### The maximum gap near the Fermi level and maximum atomic spin moment of point defects in crystals that contain oxygen

For 10 point defects in crystals that contain oxygen we have calculated the maximum gap near the Fermi level and maximum atomic spin moment with DSH, using VASP 6.6.1, and the results are collected in the following table. Before these calculations were made, the crystal structures had been relaxed with a different method, r2SCAN.

| crystal | crystal structure | defect | max. gap near the Fermi level (eV) | max. spin moment of an atom (μB) |
|---|---|---|---|---|
| ZrSiO4 | I4_1/a | Ga-doped, cell of 60 atoms | 6.29 | 0.134 |
| TaInO4 | P2/c | Zn-doped, cell of 24 atoms | 5.19 | 0.183 |
| BaZrO3 | cubic perovskite | Br-doped, cell of 40 atoms | 4.43 | 0.150 |
| LaVO4 | I4_1/amd | Ti-doped, cell of 36 atoms | 4.36 | 0.241 |
| LiNbO3 | R-3 | Hg-doped, cell of 40 atoms | 4.26 | 0.409 |
| YGaO3 | P6_3cm | Cd-doped, cell of 30 atoms | 3.56 | 0.282 |
| SrO | rock salt | As-doped, cell of 32 atoms | 3.37 | 0.403 |
| AlAgSiO4 | I-4 | Sn-doped, cell of 35 atoms | 3.19 | 0.283 |
| ZnO | wurtzite | Rh-doped, cell of 36 atoms | 2.50 | 2.348 |
| BiFeO3 | R3c | Te-doped, cell of 30 atoms | 1.75 | 4.333 |

The maximum gap near the Fermi level is largest for Ga-doped ZrSiO4, where it reaches 6.29 eV, and smallest for Te-doped BiFeO3, where it comes to 1.75 eV. In most cases, a crystal with a larger maximum gap near the Fermi level has a smaller maximum atomic spin moment, though this should be read as a tendency rather than a strict rule. Hg-doped LiNbO3 is one case that doesn't fit. Its maximum gap near the Fermi level of 4.26 eV is larger than the 3.19 eV of Sn-doped AlAgSiO4. Its maximum atomic spin moment of 0.409 μB is larger than the 0.283 μB of Sn-doped AlAgSiO4.